On the bulk modulus, maximum zone-centre phonon frequency without LO shift and estimated Vickers hardness of crystals that contain tin

Below are the bulk modulus, maximum zone-centre phonon frequency without LO shift and estimated Vickers hardness of 9 crystals that contain tin. All values were calculated with PET-OMAD-S in UPET.

```json
[
  {"crystal": "SiGe3Sn2", "structure": "Imm2", "bulk modulus (GPa)": 56, "max. phonon at Γ, no LO shift (cm⁻¹)": 343.1, "estimated Vickers hardness (GPa)": 4.34},
  {"crystal": "SiGe10Sn", "structure": "Pm", "bulk modulus (GPa)": 62, "max. phonon at Γ, no LO shift (cm⁻¹)": 369.9, "estimated Vickers hardness (GPa)": 5.36},
  {"crystal": "Si2Ge3Sn", "structure": "Imm2", "bulk modulus (GPa)": 66, "max. phonon at Γ, no LO shift (cm⁻¹)": 386.8, "estimated Vickers hardness (GPa)": 5.15},
  {"crystal": "SiSn", "structure": "P-6m2", "bulk modulus (GPa)": 57, "max. phonon at Γ, no LO shift (cm⁻¹)": 423.0, "estimated Vickers hardness (GPa)": 4.48},
  {"crystal": "Si5Ge3Sn2", "structure": "R3m", "bulk modulus (GPa)": 67, "max. phonon at Γ, no LO shift (cm⁻¹)": 460.9, "estimated Vickers hardness (GPa)": 4.49},
  {"crystal": "Si7Sn", "structure": "P-4m2", "bulk modulus (GPa)": 79, "max. phonon at Γ, no LO shift (cm⁻¹)": 482.4, "estimated Vickers hardness (GPa)": 6.01},
  {"crystal": "SnC", "structure": "zinc blende", "bulk modulus (GPa)": 128, "max. phonon at Γ, no LO shift (cm⁻¹)": 554.0, "estimated Vickers hardness (GPa)": 12.09},
  {"crystal": "Si3GeSnC3", "structure": "C2", "bulk modulus (GPa)": 146, "max. phonon at Γ, no LO shift (cm⁻¹)": 790.1, "estimated Vickers hardness (GPa)": 14.57},
  {"crystal": "Si5SnN8", "structure": "I-4", "bulk modulus (GPa)": 231, "max. phonon at Γ, no LO shift (cm⁻¹)": 968.0, "estimated Vickers hardness (GPa)": 16.39}
]
```

At the top of the range in bulk modulus stood Si5SnN8 with 231 GPa, and at the bottom SiGe3Sn2 with 56 GPa. As a tendency, crystals with a higher maximum zone-centre phonon frequency without LO shift also showed a higher bulk modulus. A counterexample was SiSn compared with SiGe10Sn. Its maximum zone-centre phonon frequency without LO shift of 423.0 cm⁻¹ exceeded the 369.9 cm⁻¹ of SiGe10Sn, but its bulk modulus of 57 GPa was lower than the 62 GPa of SiGe10Sn.